## Calculated maximum shift of a host atom and outward shift of the neighbours of point defects in crystals that contain aluminium

Calculations with PBEsol in VASP provide the maximum shift of a host atom and outward shift of the neighbours of 11 point defects in crystals that contain aluminium, which are set out in the table below.

<table>
<tr><th>crystal</th><th>crystal structure</th><th>defect</th><th>max. shift of a host atom (Å)</th><th>mean outward shift of neighbours (Å)</th></tr>
<tr><td>AlCo</td><td>CsCl type</td><td>Co vacancy, cell of 31 atoms</td><td>0.1</td><td>-0.06</td></tr>
<tr><td>La3Al11</td><td>Immm</td><td>La vacancy (site 2 of 2), cell of 27 atoms</td><td>0.1</td><td>-0.04</td></tr>
<tr><td>TiAlGa</td><td>I4_1md</td><td>Ti vacancy (next to 6 Al, 4 Ga and 2 Ti), cell of 23 atoms</td><td>0.1</td><td>-0.03</td></tr>
<tr><td>Al2Cu</td><td>P-3m1</td><td>Al vacancy, cell of 26 atoms</td><td>0.1</td><td>-0.03</td></tr>
<tr><td>Nb2Al</td><td>P6_3/mmc</td><td>Al-on-Nb antisite (14-fold site), cell of 36 atoms</td><td>0.1</td><td>0.00</td></tr>
<tr><td>SrAl2Si2</td><td>P-3m1</td><td>Al-on-Si antisite, cell of 30 atoms</td><td>0.1</td><td>0.04</td></tr>
<tr><td>YSc2AlN4</td><td>R3m</td><td>Sc vacancy (site 2 of 2), cell of 31 atoms</td><td>0.1</td><td>0.11</td></tr>
<tr><td>ZnAlInO4</td><td>Imma</td><td>Zn-on-Al antisite, cell of 28 atoms</td><td>0.1</td><td>0.12</td></tr>
<tr><td>GaAlSb2</td><td>Pm</td><td>Sb-on-Ga antisite (site 2 of 3), cell of 24 atoms</td><td>0.3</td><td>0.24</td></tr>
<tr><td>Al2Ga3Sb3As2</td><td>R3m</td><td>Sb-on-Al antisite (next to 4 Sb), cell of 30 atoms</td><td>0.4</td><td>0.24</td></tr>
<tr><td>InAlSb2</td><td>P-4m2</td><td>Sb-on-Al antisite, cell of 32 atoms</td><td>0.3</td><td>0.25</td></tr>
</table>

There is a general tendency for the maximum shift of a host atom to increase along with the outward shift of the neighbours: a larger outward shift of the neighbours usually goes together with a larger maximum shift of a host atom. The Sb-on-Al antisite in InAlSb2 runs against this tendency: its outward shift of the neighbours of 0.25 Å is larger than that of the Sb-on-Al antisite in Al2Ga3Sb3As2 (0.24 Å), yet its maximum shift of a host atom, 0.3 Å, is smaller than the 0.4 Å found for the Sb-on-Al antisite in Al2Ga3Sb3As2. Of all the crystals listed, the Sb-on-Al antisite in InAlSb2 shows the largest outward shift of the neighbours (0.25 Å), while the smallest outward shift of the neighbours belongs to the Co vacancy in AlCo (-0.06 Å). For the 3 crystals that contain antimony, the outward shift of the neighbours averages 0.24 Å, whereas for the remaining crystals it averages 0.01 Å.